Below are the electron affinity, band gap and ionisation energy of 6 films with (11-20) faces, all computed with PBE+D4 using CP2K 2026.2. The geometries used here were relaxed with LDA beforehand.

| crystal | crystal structure | film | electron affinity (eV) | band gap (eV) | ionisation energy (eV) |
|---|---|---|---|---|---|
| AlGaBiAs(11-20) | R3m | 8.4 Å | 3.86 | 0.7 | 4.53 |
| GaSb(11-20) | – | 8 Å, Sb at the surface | 3.73 | 1.0 | 4.68 |
| Ga2SbP(11-20) | – | 8 Å, P at the surface | 3.87 | 1.4 | 5.23 |
| InN(11-20) | wurtzite | 7.0 Å | 4.75 | 0.6 | 5.31 |
| Na2BrCl(11-20) | R-3m | 4.0 Å | 2.10 | 4.2 | 6.31 |
| Al2AsP(11-20) | P3m1 | 3.9 Å | 3.78 | 2.1 | 5.89 |

The highest ionisation energy belongs to Na2BrCl(11-20) at 6.31 eV, the lowest ionisation energy to AlGaBiAs(11-20) at 4.53 eV. Band gap and ionisation energy mostly rise together: a larger band gap usually means a higher ionisation energy. Compare GaSb(11-20) and InN(11-20): the band gap of GaSb(11-20) is larger (1.0 eV against 0.6 eV), but its ionisation energy is lower (4.68 eV against 5.31 eV). Averaged over the 3 crystals that contain gallium, the ionisation energy is 4.81 eV. For the others it is 5.84 eV.